**Table: formation energy, density and maximum atomic spin moment for crystals that contain nickel**

For 10 crystals that contain nickel I calculated the formation energy, density and maximum atomic spin moment with LDA, using SIESTA 5.4.2, and the following table sets out the results.

```
crystal      structure  formation energy (eV/atom)  density (g/cm³)  max. spin moment of an atom (μB)
NiPt3       Cu3Au type                     -0.0541            19.56                              0.55
FeCo2Ni         P4/mmm                     -0.0180             9.50                              2.38
In2CoNi         P4/mmm                     -0.0059            10.03                              0.47
CoNi2        CdI2 type                     -0.0020             9.75                              1.53
MnNi3            P-6m2                      0.0186             9.59                              0.38
Fe4Co3Ni         Im-3m                      0.0484             8.94                              2.59
CoNiRu2           P3m1                      0.1260            11.26                              1.12
Co4NiCu2Ir        P2/m                      0.1555            11.74                              1.52
Mn2FeNi         P4/mmm                      0.1647             8.70                              2.42
InNi3Au3Sn        Pmm2                      0.2426            12.88                              0.23
```

If I compare two crystals from the table, the one with the larger maximum atomic spin moment more often than not has the lower density. Not every pair fits. For Co4NiCu2Ir and MnNi3 the maximum atomic spin moment is 1.52 μB and 0.38 μB, the density 11.74 g/cm³ and 9.59 g/cm³, so Co4NiCu2Ir has the higher density in spite of its larger maximum atomic spin moment. Of the crystals in the table, Fe4Co3Ni has the largest maximum atomic spin moment (2.59 μB) and InNi3Au3Sn the smallest (0.23 μB). Splitting the table into the 3 crystals that contain iron and the rest, I find mean values of maximum atomic spin moment of 2.46 μB and 0.83 μB.